Calculated electronic permittivity and minimum optical phonon frequency of crystals that contain fluorine

Below are the electronic permittivity and minimum optical phonon frequency of 11 crystals that contain fluorine. They were calculated with PBE. The program was VASP.

<table>
<tr><th>crystal</th><th>structure</th><th>electronic relative permittivity</th><th>min. optical phonon at Γ (cm⁻¹)</th></tr>
<tr><td>BeF2</td><td>P3_121</td><td>1.787</td><td>85</td></tr>
<tr><td>LiF</td><td>wurtzite</td><td>1.869</td><td>144</td></tr>
<tr><td>LiHF2</td><td>R-3m</td><td>1.902</td><td>153</td></tr>
<tr><td>CaF2</td><td>Pmc2_1</td><td>2.240</td><td>92</td></tr>
<tr><td>BaSr3F8</td><td>Pm-3m</td><td>2.253</td><td>103</td></tr>
<tr><td>Sr3CdF8</td><td>Pm-3m</td><td>2.352</td><td>−66</td></tr>
<tr><td>LaScF6</td><td>P2/m</td><td>2.640</td><td>−221</td></tr>
<tr><td>LiAgF2</td><td>I-42d</td><td>2.789</td><td>26</td></tr>
<tr><td>ZnF2</td><td>fluorite</td><td>2.801</td><td>171</td></tr>
<tr><td>CdPtF6</td><td>R-3</td><td>2.991</td><td>106</td></tr>
<tr><td>ZnPtF6</td><td>R-3</td><td>3.237</td><td>124</td></tr>
</table>

No clear link between the electronic permittivity and the minimum optical phonon frequency appears in this table. No crystal in the table has a minimum optical phonon frequency above that of ZnF2, which is 171 cm⁻¹. None has a minimum optical phonon frequency below that of LaScF6, which is −221 cm⁻¹. A negative number in the phonon table does not describe a real vibration. It stands for an imaginary frequency. An imaginary frequency indicates that this form of the structure is not stable.